We look at 11 crystals that contain zirconium in this table. The effective hole mass and effective electron mass were calculated with PBEsol, using SIESTA. We did not relax the structures with the same method. That step was done with r2SCAN. Unlike the other columns, the mean atomic mass depends only on the formula.

```
crystal     structure  hole mass (mₑ)  electron mass (mₑ)  mean atomic mass (u)
Zr3HfSe8        P-4m2           0.252               0.523                 90.33
Zr3HfS8         P-4m2           0.357               0.169                 59.05
ZrHfPb2O6        Imm2           0.580               0.334                 78.01
ZrHfO4           R-3m           0.704               0.847                 55.62
Ba3ZrTi2O9       Cmm2           1.197               0.600                 49.53
KLaZr2O6        I-42m           1.299               2.529                 45.64
Zr3Si3N8           C2           1.453               0.669                 33.57
ZrHfO4             Pc           1.826               1.874                 55.62
ZrGeO4         P2_1/c           1.918               0.519                 37.98
ZrHfGe2O8         P-1           1.925               0.459                 45.25
ZrHfO4           Pmmm           1.957               0.742                 55.62
```

The effective hole mass spans a range from 0.252 mₑ for Zr3HfSe8 to 1.957 mₑ for ZrHfO4 (Pmmm). In most cases a higher mean atomic mass goes with a smaller effective hole mass. Compare ZrHfO4 (Pmmm) with Zr3Si3N8. The mean atomic mass is 55.62 u for ZrHfO4 (Pmmm) and 33.57 u for Zr3Si3N8. By the tendency, you would expect the opposite of what we find: the effective hole mass of ZrHfO4 (Pmmm) is larger, 1.957 mₑ against 1.453 mₑ. Among the crystals that contain oxygen, 8 in all, the mean effective hole mass is 1.426 mₑ. Among the others it is 0.687 mₑ.